# The distance to the site's neighbours, change in volume per atom and substitution energy of point defects in crystals that contain tungsten

In the following table you will find 10 point defects in crystals that contain tungsten together with their distance to the site's neighbours, change in volume per atom and substitution energy. All of these numbers were calculated with r2SCAN+rVV10 in the unnamed code.

| crystal | crystal structure | defect | mean distance to neighbours (Å) | change in volume (%) | substitution energy (eV) |
|---|---|---|---|---|---|
| NbW3Se8 | P-6m2 | S-doped, cell of 36 atoms | 2.4157 | -0.484 | -0.5 |
| WSi2 | P6_222 | Tl-doped, cell of 27 atoms | 2.7241 | 3.206 | 3.6 |
| WMo3Te7Se | P3m1 | Cr-doped, cell of 48 atoms | 2.6412 | -0.275 | 1.0 |
| WMo2Te4Se2 | P-6m2 | Sb-doped, cell of 36 atoms | 2.7172 | 3.094 | 3.0 |
| Zr2TiWTe8 | P-1 | Sc-doped, cell of 36 atoms | 2.8629 | 0.261 | -0.4 |
| WSe2 | P6_3/mmc | Al-doped, cell of 24 atoms | 2.5312 | 1.369 | 2.6 |
| WC | WC type | F-doped, cell of 36 atoms | 2.2818 | 0.775 | 1.1 |
| WMoTe4 | Cm | Cr-doped, cell of 36 atoms | 2.6802 | 0.069 | 0.0 |
| TaWO4 | P-42_1m | N-doped, cell of 24 atoms | 2.0025 | 0.090 | 3.0 |
| W2C | P-31m | Ti-doped, cell of 27 atoms | 2.1051 | -0.086 | -2.0 |

Of all the crystals here, Tl-doped WSi2 has the highest substitution energy (3.6 eV), while Ti-doped W2C has the lowest (-2.0 eV). As a tendency, the substitution energy and the change in volume per atom rise together in this table. Cr-doped WMo3Te7Se and Sc-doped Zr2TiWTe8 go against this: with 1.0 eV against -0.4 eV, Cr-doped WMo3Te7Se has the higher substitution energy, while its change in volume per atom (-0.275 %) is smaller than that of Sc-doped Zr2TiWTe8 (0.261 %).

The defect energies assume that atoms are exchanged with the pure elements, and the defects carry no charge.